**Maximum atomic spin moment and work function across sheets that contain selenium**

What follows is a table of 8 sheets that contain selenium. The maximum atomic spin moment and work function in it were calculated at the PBEsol level with CP2K.

| crystal | max. spin moment of an atom (μB) | work function (eV) |
|---|---|---|
| ReSeS | 0.00 | 4.19 |
| V3Se4S2 | 0.47 | 5.17 |
| VWSe4 | 0.55 | 5.34 |
| FeRuSeC | 1.50 | 4.75 |
| VCr2Te4Se2 | 2.89 | 4.83 |
| Cr3Se4 | 3.97 | 5.23 |
| MnPSe3 | 4.44 | 4.92 |
| Mn2P2Se5S | 4.61 | 4.97 |

Of all the entries, ReSeS has the smallest maximum atomic spin moment (0.00 μB), while Mn2P2Se5S has the largest (4.61 μB). Sorting by work function doesn't put the maximum atomic spin moment values in any recognisable order for this table.